# Calculated ionisation energy and band gap for films with (010) faces that contain antimony

Each row below is one of 6 films with (010) faces that contain antimony, with its ionisation energy and band gap as calculated by the unnamed code using PBE.

```
crystal,crystal structure,film,ionisation energy (eV),band gap (eV)
CdSb(010),Pbca,8.4 Å,4.450,0.6
Al3Ga3Sb2As4(010),Cm,12.5 Å,4.701,0.7
AlGaInBSb4(010),Cm,8.5 Å,4.783,0.8
Al2Ga3SbAs4(010),Imm2,4.1 Å,4.935,1.1
Sb2As2Te3S3(010),C2/m,8.0 Å,5.074,1.2
Sb4Te3Se3(010),C2/m,4.2 Å,5.131,1.5
```

Of all entries, CdSb(010) has the lowest ionisation energy and Sb4Te3Se3(010) the highest, at 4.450 eV and 5.131 eV respectively. Every crystal holds the same rank in ionisation energy as it does in band gap.